All entries in the table come from optB86b-vdW calculations in VASP 6.6.1 and give the Young's modulus, elastic constant C11 and elastic constant C13 of 6 crystals of two elements.

| crystal | Young's modulus (GPa) | C11 (GPa) | C13 (GPa) |
|---|---|---|---|
| NbIr (P4/mmm) | 300 | 458.71 | 197 |
| HfN (rock salt) | 413 | 498.21 | 107 |
| ZnO (wurtzite) | 108 | 195.40 | 104 |
| MgO (wurtzite) | 118 | 195.15 | 96 |
| WTe2 (P6_3/mmc) | 78 | 135.55 | 12 |
| WS2 (P6_3/mmc) | 104 | 245.24 | 11 |

The Young's modulus is usually higher where the elastic constant C13 is higher. The trend does not hold for NbIr and HfN, among others: NbIr has the higher elastic constant C13 of the two (197 GPa against 107 GPa) but a lower Young's modulus (300 GPa against 413 GPa).